## Computed defect formation energy, outward shift of the neighbours and maximum shift of a host atom of selected bismuth vacancies in crystals that contain bismuth

This table contains 11 bismuth vacancies in crystals that contain bismuth together with their defect formation energy, outward shift of the neighbours and maximum shift of a host atom, each calculated with PET-OMat-S as implemented in UPET.

| crystal | crystal structure | defect | defect formation energy (eV) | mean outward shift of neighbours (Å) | max. shift of a host atom (Å) |
|---|---|---|---|---|---|
| ZnSnBi2 | R3m | Bi vacancy (next to 3 Sn and 1 Zn), cell of 27 atoms | 1.121 | -0.384 | 0.703 |
| AlNi6Bi | P4/mmm | Bi vacancy, cell of 31 atoms | 1.713 | -0.122 | 0.210 |
| GeBiTe2 | R-3m | Bi vacancy, cell of 27 atoms | -0.848 | -0.094 | 0.280 |
| Zr3Mo3Bi2 | R32 | Bi vacancy, cell of 31 atoms | 2.230 | -0.075 | 0.455 |
| PtBi2 | Pa-3 | Bi vacancy, cell of 23 atoms | 1.402 | -0.023 | 0.365 |
| LaLuPt2Bi2 | R3m | Bi vacancy (10-fold site), cell of 23 atoms | 2.662 | 0.005 | 0.183 |
| Na6TlBi | R-3m | Bi vacancy, cell of 31 atoms | 1.593 | 0.035 | 0.236 |
| BaNaBi | P-62m | Bi vacancy (next to 6 Ba and 3 Na), cell of 26 atoms | 2.731 | 0.035 | 0.070 |
| Bi3SbTe6 | – | Bi vacancy (site 3 of 3), sheet, cell of 19 atoms | 1.780 | 0.101 | 2.142 |
| TiPbBi2O6 | R3 | Bi vacancy (site 1 of 2), cell of 29 atoms | 3.610 | 0.267 | 1.220 |
| LiBiO3 | R-3 | Bi vacancy, cell of 39 atoms | 9.204 | 0.332 | 0.733 |

Among the listed crystals, the defect formation energy is highest for the Bi vacancy in LiBiO3 (9.204 eV) and lowest for the Bi vacancy in GeBiTe2 (-0.848 eV). For most pairs of crystals in the table, the one with the higher defect formation energy also has the larger outward shift of the neighbours. Although the defect formation energy of the Bi vacancy in Zr3Mo3Bi2 (2.230 eV) is higher than that of the Bi vacancy in Na6TlBi (1.593 eV), the outward shift of the neighbours of the Bi vacancy in Zr3Mo3Bi2 (-0.075 Å) is smaller than that of the Bi vacancy in Na6TlBi (0.035 Å). The defects are treated as neutral. Defect energies are given with respect to exchange of atoms with the pure elements.